We calculated the effective electron mass and mean nearest-neighbour distance of 11 crystals of space group Pmc2_1. The calculations used PBEsol and were run in VASP. The calculations do not give the mean atomic mass. It is derived from the formula of each crystal.

| crystal | electron mass (mₑ) | mean nearest-neighbour distance (Å) | mean atomic mass (u) |
|---|---|---|---|
| HgSiH2O4 | 0.314 | 1.3976 | 37 |
| AlBN2 | 0.687 | 1.6569 | 16 |
| B2PN | 0.374 | 1.6903 | 17 |
| HfWO5 | 1.709 | 1.8689 | 63 |
| KHS | 0.501 | 1.9541 | 24 |
| MgZn3O4 | 0.208 | 1.9700 | 36 |
| YGaN2 | 0.240 | 2.0175 | 47 |
| BaTi2PbO6 | 0.755 | 2.0313 | 54 |
| ScInN2 | 0.351 | 2.1067 | 47 |
| BaSrHf2O6 | 0.472 | 2.1876 | 68 |
| GaAlAs2 | 0.086 | 2.4514 | 62 |

In general, a larger mean nearest-neighbour distance goes with a higher mean atomic mass. ScInN2 and HfWO5 go against this. ScInN2 has a larger mean nearest-neighbour distance (2.1067 Å against 1.8689 Å), yet its mean atomic mass is lower (47 u against 63 u). Some of these crystals exist only on paper. The calculations do not show whether all of them can be made.